# Crystals of space group P4/mmm: elastic constant C11, Young's modulus and minimum optical phonon frequency

We calculated elastic constant C11, Young's modulus and minimum optical phonon frequency for 13 crystals of space group P4/mmm. All values come from MACE-MPA-0 calculations carried out in MACE.

```
crystal     C11 (GPa)  Young's modulus (GPa)  min. optical phonon at Γ (cm⁻¹)
Fe4Co3Rh       365.45                    256                              143
TiCo6W         349.30                    318                              136
NbAl2Ru3       388.72                    297                              106
Al4CuRh        205.23                    138                               97
TiNi2W         291.97                    189                               87
ZnCdCu2O4      187.92                    104                               75
HfTaSi2        221.57                    183                               58
RbMg4As2P       66.80                     36                               27
Co5Si3Ge2      264.44                     97                               25
KLaNb2O6       311.24                    174                              -52
Sr3Zr2RuO9     289.18                    201                              -78
HfAl2GeO6      330.77                    268                             -232
Ti2GeSnO6      278.53                    183                             -234
```

Crystals with a higher Young's modulus tend to have a higher elastic constant C11 as well, though not in every case. The tendency does not hold for Al4CuRh and Co5Si3Ge2. Although the Young's modulus of Al4CuRh is higher (138 GPa compared with 97 GPa), its elastic constant C11 of 205.23 GPa is lower than the 264.44 GPa of Co5Si3Ge2. Here, too, the tendency does not hold. For Sr3Zr2RuO9, the Young's modulus is higher than for KLaNb2O6 (201 GPa and 174 GPa), whereas the elastic constant C11 is lower (289.18 GPa and 311.24 GPa).

Some frequencies in this phonon table are listed as negative. These are imaginary frequencies, and they indicate that the structure is not stable in the form given here. Calculations of this kind do not show whether all of these crystals can be made, and some of them exist only on paper.